# Calculated electron affinity, mean nearest-neighbour distance and minimum direct gap for films with (010) faces

The unnamed code was used with PBEsol to calculate electron affinity, mean nearest-neighbour distance and minimum direct gap. The calculations cover 13 films with (010) faces. The table below gives the results.

| crystal | crystal structure | film | electron affinity (eV) | mean nearest-neighbour distance (Å) | minimum direct gap (eV) |
|---|---|---|---|---|---|
| CsCN(010) | Amm2 | 11.5 Å | 1.452 | 1.86 | 4.677 |
| LaSbO4(010) | Pbcn | 19.4 Å | 2.559 | 2.04 | 2.762 |
| HfO2(010) | Pnma | 4.9 Å | 2.993 | 2.01 | 4.652 |
| Si2N2O(010) | Cmc2_1 | 8.3 Å | 3.570 | 1.65 | 3.109 |
| AlGaInP3(010) | Imm2 | 4.0 Å | 3.879 | 2.33 | 1.656 |
| Lu2Se3(010) | Immm | 8.3 Å | 4.038 | 2.71 | 1.421 |
| TiO2(010) | Pnma | 3.7 Å | 4.176 | 1.81 | 3.704 |
| NbAlO4(010) | Pnc2 | 9.2 Å | 4.454 | 1.84 | 2.852 |
| Nb2Te3(010) | C2/m | 3.6 Å | 4.497 | 2.66 | 0.223 |
| NbGaO4(010) | P2/c | 16.7 Å | 4.545 | 1.90 | 2.887 |
| SrSnS3(010) | Pnma | 5.8 Å | 4.556 | 2.52 | 1.585 |
| TiGeO4(010) | Cmmm | 9.6 Å | 6.693 | 1.88 | 0.775 |
| PbO2(010) | Pbcn | 11.9 Å | 7.083 | 2.12 | 0.332 |

The electron affinity ranges from 1.452 eV for CsCN(010) to 7.083 eV for PbO2(010). In this table, a larger minimum direct gap tends to go with a smaller electron affinity. The tendency has exceptions. Compare TiO2(010) with LaSbO4(010). The minimum direct gap is 3.704 eV for TiO2(010) and 2.762 eV for LaSbO4(010), so it is larger for TiO2(010). The electron affinity is 4.176 eV for TiO2(010) and 2.559 eV for LaSbO4(010), which is larger for TiO2(010). Another exception is NbGaO4(010) compared with Lu2Se3(010). NbGaO4(010) has the larger minimum direct gap, at 2.887 eV against 1.421 eV. Its electron affinity is nonetheless larger, at 4.545 eV against 4.038 eV.